**Table: maximum atomic spin moment and defect formation energy for point defects in crystals that contain sulfur**

I calculated the maximum atomic spin moment and defect formation energy of 7 point defects in crystals that contain sulfur with r2SCAN in the unnamed plane-wave code. The results are in the table.

| crystal | crystal structure | defect | max. spin moment of an atom (μB) | defect formation energy (eV) |
|---|---|---|---|---|
| GdS | rock salt | S interstitial, cell of 33 atoms | 6.96 | 5.8 |
| MgS | P3m1 | Mg vacancy (site 3 of 8), cell of 63 atoms | 0.41 | 6.4 |
| PbSb2S3O3 | Cm | Sb vacancy, cell of 26 atoms | 0.22 | 4.4 |
| Be4Se3S | P-43m | Be vacancy, cell of 63 atoms | 0.18 | 4.1 |
| Au2SnS3 | Cc | S-on-Au antisite (site 1 of 2), cell of 36 atoms | 0.13 | 1.5 |
| Cu2AgAsS4 | I-42m | S-on-As antisite, cell of 40 atoms | 0.11 | 2.2 |
| ZrHfSO3 | Pmm2 | Zr interstitial, cell of 25 atoms | 0.00 | 0.8 |

- The defect formation energy ranges from 0.8 eV for the Zr interstitial in ZrHfSO3 to 6.4 eV for the Mg vacancy in MgS.
- On the whole, the maximum atomic spin moment is larger where the defect formation energy is higher.
- Compare the Mg vacancy in MgS with the S interstitial in GdS: defect formation energy 6.4 eV against 5.8 eV, maximum atomic spin moment 0.41 μB against 6.96 μB. The defect formation energy of the Mg vacancy in MgS is higher, and still its maximum atomic spin moment is smaller.